**Crystals of four elements: densities of states near the Fermi level**

This table gives calculated values of densities of states near the Fermi level for 10 crystals of four elements. The calculations were done with PBEsol in SIESTA. Before these calculations, the crystal structures were relaxed with a different method, LDA. Bear in mind that the mean atomic mass needs no calculation of this kind, since it comes straight from the formula.

| crystal | structure | DOS within 0.2 eV of the Fermi level (states/eV per atom) | mean atomic mass (u) |
|---|---|---|---|
| Zr2Si3Sn2C3 | R3m | 0.29 | 54.0 |
| Si3Sn2Pb2C3 | R3m | 0.22 | 77.2 |
| ZrHf2CN2 | Imm2 | 0.26 | 81.4 |
| Ti2Nb2VN5 | R3m | 0.46 | 40.3 |
| MnPd3B2C2 | P-6m2 | 0.35 | 52.5 |
| TiTaCN | R3m | 0.32 | 63.7 |
| ZrTiSi3Ge | C2 | 0.34 | 49.3 |
| LiFeSeS | P3m1 | 0.56 | 43.5 |
| Mg2Co3Ni3C2 | P-4m2 | 0.59 | 42.6 |
| Sr2NbWO6 | P4/m | 0.23 | 54.8 |

There is a tendency here: the higher the mean atomic mass, the lower the density of states near the Fermi level. It does not hold for every pair. Compared with Si3Sn2Pb2C3, ZrHf2CN2 has the higher mean atomic mass (81.4 u against 77.2 u), yet its density of states near the Fermi level of 0.26 states/eV per atom is higher than the 0.22 states/eV per atom of Si3Sn2Pb2C3. Of the crystals in the table, Mg2Co3Ni3C2 has the highest density of states near the Fermi level, at 0.59 states/eV per atom, and Si3Sn2Pb2C3 has the lowest, at 0.22 states/eV per atom.